### A table of distance to the site's neighbours and maximum gap near the Fermi level for point defects in crystals that contain silicon

The table below lists the distance to the site's neighbours and maximum gap near the Fermi level of 7 point defects in crystals that contain silicon, all calculated with optB88-vdW in CP2K 2026.2.

```
crystal  crystal structure                                        defect  mean distance to neighbours (Å)  max. gap near the Fermi level (eV)
SiC                   Imm2  25% N, −3% biaxial strain in the (110) plane                             1.87                               1.544
Si7Ge3                Imm2                                      16.7% As                             2.49                               0.541
SiSn3C4              P-43m                     P-doped, cell of 32 atoms                             2.44                               1.360
Si5Ge                 C2/m                    Sn-doped, cell of 24 atoms                             2.55                               0.711
SiGe2                 C2/m                     B-doped, cell of 24 atoms                             2.16                               0.347
Si11Sn                  Cm                                      4.55% Ga                             2.43                               0.409
Si2Ge                   Pm                    Sb-doped, cell of 24 atoms                             2.62                               0.453
```

The table spans distance to the site's neighbours values from 1.87 Å for SiC with 25% N up to 2.62 Å for Sb-doped Si2Ge. No clear pattern connects distance to the site's neighbours with maximum gap near the Fermi level across the table. P-doped SiSn3C4 and Si11Sn with 4.55% Ga have nearly the same distance to the site's neighbours (2.44 Å and 2.43 Å), but their maximum gap near the Fermi level differs clearly: 1.360 eV against 0.409 eV.